## Computed maximum gap near the Fermi level and maximum atomic spin moment for a set of point defects in crystals that contain niobium

Listed: maximum gap near the Fermi level and maximum atomic spin moment of 10 point defects in crystals that contain niobium. All values were calculated with WC in SIESTA 5.4.2. Geometries: relaxed earlier with r2SCAN.

| crystal | crystal structure | defect | max. gap near the Fermi level (eV) | max. spin moment of an atom (μB) |
|---|---|---|---|---|
| LiNbO3 | R3c | Pt-doped, cell of 70 atoms | 1.04 | 0.694 |
| TaNbV2O10 | Pm | 5% N | 0.81 | 0.601 |
| KNbO3 | Amm2 | Ru-doped, cell of 40 atoms | 0.61 | 1.648 |
| LuNbO4 | P2/c | Lu vacancy, cell of 23 atoms | 2.63 | 0.509 |
| RbNbO3 | Amm2 | Nb vacancy, cell of 29 atoms | 1.46 | 0.346 |
| Sc2TaNbO8 | P2 | Cd-doped, cell of 24 atoms | 3.52 | 0.139 |
| Ca2Nb2O7 | Fd-3m | Na-doped, cell of 44 atoms | 1.93 | 0.363 |
| K2NbSbO6 | Pmm2 | Sb vacancy, cell of 39 atoms | 1.28 | 0.693 |
| HfNb2O6 | P4_2/mnm | Hf vacancy, cell of 35 atoms | 1.87 | 0.012 |
| K2TaNbO6 | Amm2 | O vacancy (site 3 of 5), cell of 29 atoms | 1.87 | 0.000 |

- A tendency is seen for the maximum atomic spin moment to be smaller in crystals whose maximum gap near the Fermi level is larger.
- An exception is the Lu vacancy in LuNbO4: its maximum gap near the Fermi level is larger than that of the Hf vacancy in HfNb2O6 (2.63 eV against 1.87 eV), yet its maximum atomic spin moment is larger (0.509 μB against 0.012 μB).
- The maximum gap near the Fermi level of Cd-doped Sc2TaNbO8, 3.52 eV, is the largest maximum gap near the Fermi level in the table. At the other end stands Ru-doped KNbO3 with 0.61 eV.